## Mean nearest-neighbour distance and density across crystals of space group P2/m

We calculated the mean nearest-neighbour distance and density for 13 crystals of space group P2/m, using PET-OMat-S in UPET 0.3.1, and collected the results in the table that follows. The mean atomic mass column is different from the others, since it comes straight from the formula rather than from any calculation.

```
crystal       mean nearest-neighbour distance (Å)  mean atomic mass (u)  density (g/cm³)
FeNi2                                        2.48                    58            8.657
Zr6HfVN8                                     2.25                    56            7.867
TiCrMo2N4                                    2.10                    43            7.483
RuMoTe2Se2                                   2.56                   102            7.759
CoPd2Pt                                      2.73                   117           13.408
NaCr2S4                                      2.45                    36            3.020
Fe9CoPt2                                     2.50                    79           10.441
TaW                                          2.77                   182           17.719
FeReS4                                       2.27                    62            6.813
Nd2Fe3Ru3Si4                                 2.50                    73            7.719
MnFe2CoNi2                                   2.47                    57            8.135
VWCN                                         2.11                    65           11.281
NaScZn4P4                                    2.47                    45            4.150
```

- Of all the crystals here, the mean nearest-neighbour distance is largest for TaW (2.77 Å) and smallest for TiCrMo2N4 (2.10 Å).
- There is a tendency here: where the mean atomic mass is higher, the mean nearest-neighbour distance is usually larger too.
- An exception is VWCN: its mean atomic mass is higher than that of NaScZn4P4 (65 u against 45 u), yet its mean nearest-neighbour distance is smaller (2.11 Å against 2.47 Å).